### Calculated transverse speed of sound, formation energy and maximum zone-centre phonon frequency without LO shift of crystals of space group Cmmm that contain molybdenum

This table gives transverse speed of sound, formation energy and maximum zone-centre phonon frequency without LO shift for 11 crystals of space group Cmmm that contain molybdenum. None of these values are measured. They come from PET-OMat-S calculations carried out in UPET.

| crystal | transverse speed of sound (km/s) | formation energy (eV/atom) | max. phonon at Γ, no LO shift (cm⁻¹) |
|---|---|---|---|
| Ti3MoN4 | 4.513 | −1.394 | 576.68 |
| TiW2MoSi8 | 4.434 | −0.399 | 417.10 |
| Zr3MoN4 | 3.849 | −1.413 | 529.83 |
| NbWMo2 | 2.866 | −0.047 | 244.27 |
| ZrMo3N4 | 2.824 | −0.558 | 559.25 |
| NbCo2Mo | 2.816 | 0.004 | 262.28 |
| AlCo2Mo | 2.778 | −0.149 | 350.41 |
| TaCo2Mo | 2.480 | −0.036 | 242.06 |
| TaNbMo2 | 2.275 | −0.076 | 223.64 |
| TiNbMo2 | 2.219 | −0.057 | 222.28 |
| AgMo | 2.095 | 0.500 | 197.98 |

Crystals with a higher maximum zone-centre phonon frequency without LO shift mostly have a higher transverse speed of sound as well, though this is a tendency and not a strict rule. Compare ZrMo3N4 with TiW2MoSi8. Although ZrMo3N4 has the higher maximum zone-centre phonon frequency without LO shift (559.25 cm⁻¹ versus 417.10 cm⁻¹), its transverse speed of sound of 2.824 km/s is lower than the 4.434 km/s of TiW2MoSi8. AlCo2Mo and NbWMo2 do not follow the tendency either. Although the maximum zone-centre phonon frequency without LO shift of AlCo2Mo is higher (350.41 cm⁻¹ versus 244.27 cm⁻¹), AlCo2Mo has a transverse speed of sound that is lower than that of NbWMo2, 2.778 km/s versus 2.866 km/s. The transverse speed of sound is highest for Ti3MoN4 (4.513 km/s) and lowest for AgMo (2.095 km/s). If we separate out the 3 crystals that contain nitrogen, their mean transverse speed of sound comes to 3.729 km/s, against 2.745 km/s for the rest.